We calculated the elastic constant C11 and maximum zone-centre phonon frequency without LO shift of 11 crystals of three elements using PET-MAD-S 1.6 as implemented in UPET 0.3.1. The table below collects the values. Unlike the other columns, the mean atomic mass required no calculation beyond the formula.

| crystal | C11 (GPa) | mean atomic mass (u) | max. phonon at Γ, no LO shift (cm⁻¹) |
|---|---|---|---|
| TiCu4Pt (F-43m) | 255 | 82.86 | 379.6 |
| KPtF3 (cubic perovskite) | 130 | 58.23 | 453.9 |
| Cs2NaBr3 (P-3m1) | 19 | 88.09 | 156.6 |
| ZrGa3Ir4 (Im-3m) | 175 | 133.66 | 250.8 |
| VMoC2 (R-3m) | 442 | 42.73 | 679.7 |
| Na2CdSi (F-43m) | 59 | 46.62 | 217.2 |
| NbGaS4 (R-3m) | 147 | 48.48 | 385.1 |
| Li2AlPd (F-43m) | 86 | 36.82 | 433.5 |
| Al2Ga5Ge (P3m1) | 73 | 59.40 | 314.0 |
| Ti3AlGe (Pm-3m) | 254 | 48.64 | 491.6 |
| Ca4GaSb (R-3m) | 51 | 58.63 | 182.0 |

Where the elastic constant C11 was higher, the maximum zone-centre phonon frequency without LO shift was usually higher too. The tendency did not hold for TiCu4Pt and KPtF3. Although TiCu4Pt had the higher elastic constant C11, 255 GPa against 130 GPa, its maximum zone-centre phonon frequency without LO shift was lower (379.6 cm⁻¹ against 453.9 cm⁻¹). Among these crystals, VMoC2 had the highest elastic constant C11, at 442 GPa, and Cs2NaBr3 the lowest, at 19 GPa.